## Calculated minimum optical phonon frequency, formation energy and maximum zone-centre phonon frequency without LO shift for a set of crystals of space group P4mm

Calculations with MACE 0.3.16 at the MACE-MPA-0 level supply the minimum optical phonon frequency, formation energy and maximum zone-centre phonon frequency without LO shift of the 11 crystals of space group P4mm assembled in the table.

```json
[
  {"crystal": "AlNiCuPt", "min. optical phonon at Γ (cm⁻¹)": 132.6, "formation energy (eV/atom)": -0.35, "max. phonon at Γ, no LO shift (cm⁻¹)": 252.96},
  {"crystal": "BaTiO3", "min. optical phonon at Γ (cm⁻¹)": -149.9, "formation energy (eV/atom)": -3.23, "max. phonon at Γ, no LO shift (cm⁻¹)": 553.89},
  {"crystal": "KLa2TaO6", "min. optical phonon at Γ (cm⁻¹)": -111.8, "formation energy (eV/atom)": -3.11, "max. phonon at Γ, no LO shift (cm⁻¹)": 732.32},
  {"crystal": "BaTiSe3", "min. optical phonon at Γ (cm⁻¹)": -42.7, "formation energy (eV/atom)": -1.43, "max. phonon at Γ, no LO shift (cm⁻¹)": 282.72},
  {"crystal": "AlCoCu2", "min. optical phonon at Γ (cm⁻¹)": 160.1, "formation energy (eV/atom)": -0.15, "max. phonon at Γ, no LO shift (cm⁻¹)": 289.66},
  {"crystal": "Ba2ZrTiO6", "min. optical phonon at Γ (cm⁻¹)": 80.2, "formation energy (eV/atom)": -3.28, "max. phonon at Γ, no LO shift (cm⁻¹)": 717.76},
  {"crystal": "IrRuSiGe", "min. optical phonon at Γ (cm⁻¹)": 31.0, "formation energy (eV/atom)": -0.32, "max. phonon at Γ, no LO shift (cm⁻¹)": 351.25},
  {"crystal": "LiLaAu4Ge4", "min. optical phonon at Γ (cm⁻¹)": 14.6, "formation energy (eV/atom)": -0.36, "max. phonon at Γ, no LO shift (cm⁻¹)": 205.42},
  {"crystal": "Ta3SbSe10", "min. optical phonon at Γ (cm⁻¹)": -64.6, "formation energy (eV/atom)": -0.14, "max. phonon at Γ, no LO shift (cm⁻¹)": 276.18},
  {"crystal": "ZrPbSe3", "min. optical phonon at Γ (cm⁻¹)": -33.1, "formation energy (eV/atom)": -0.86, "max. phonon at Γ, no LO shift (cm⁻¹)": 291.55},
  {"crystal": "Fe3Ni3Pt2", "min. optical phonon at Γ (cm⁻¹)": 90.0, "formation energy (eV/atom)": -0.13, "max. phonon at Γ, no LO shift (cm⁻¹)": 238.98}
]
```

The maximum zone-centre phonon frequency without LO shift spans the range from 205.42 cm⁻¹ for LiLaAu4Ge4 to 732.32 cm⁻¹ for KLa2TaO6. On the whole, the maximum zone-centre phonon frequency without LO shift and the formation energy move in opposite directions: where the maximum zone-centre phonon frequency without LO shift is higher, the formation energy is usually lower. One departure from the trend concerns AlCoCu2 and LiLaAu4Ge4. Although the maximum zone-centre phonon frequency without LO shift of AlCoCu2 is higher, at 289.66 cm⁻¹ compared with 205.42 cm⁻¹, its formation energy is higher, -0.15 eV/atom against -0.36 eV/atom. A mean maximum zone-centre phonon frequency without LO shift of 667.99 cm⁻¹ is found for the 3 crystals that contain oxygen, whereas the others reach an average of 273.59 cm⁻¹.

Where the table reports a negative phonon frequency, this should be read as an imaginary frequency, which in turn shows that the crystal is not stable in the form considered.